# Calculated minimum direct gaps of crystals of space group P3m1

The table below lists the minimum direct gaps of 9 crystals of space group P3m1, as calculated with LDA in GPAW. The geometries entering the workflow had already been relaxed using rev-vdW-DF2, not the method of the property calculations. While the other values are calculated, the mean atomic mass is simply obtained from the chemical formula.

| crystal | minimum direct gap (eV) | mean atomic mass (u) |
|---|---|---|
| SnBi2Sb2Te7 | 0.16 | 139.4 |
| PbBi2Sb2Te7 | 0.20 | 146.8 |
| GeBi2Sb2Te7 | 0.20 | 135.6 |
| BiSbS3 | 0.46 | 85.4 |
| BePbSeS | 0.66 | 81.8 |
| AlGe2BiS5 | 0.70 | 60.2 |
| AuBiNF | 0.79 | 109.7 |
| ZrSnSe2S2 | 0.84 | 72.0 |
| Al2GaBN4 | 1.81 | 23.8 |

Among all entries, Al2GaBN4 shows the largest minimum direct gap and SnBi2Sb2Te7 the smallest minimum direct gap, with values of 1.81 eV and 0.16 eV respectively. For most pairs of crystals in the table, the one whose minimum direct gap is larger has the lower mean atomic mass. One exception is AuBiNF compared with BePbSeS. Although the minimum direct gap of AuBiNF is larger, at 0.79 eV against 0.66 eV, its mean atomic mass of 109.7 u is higher than the 81.8 u of BePbSeS.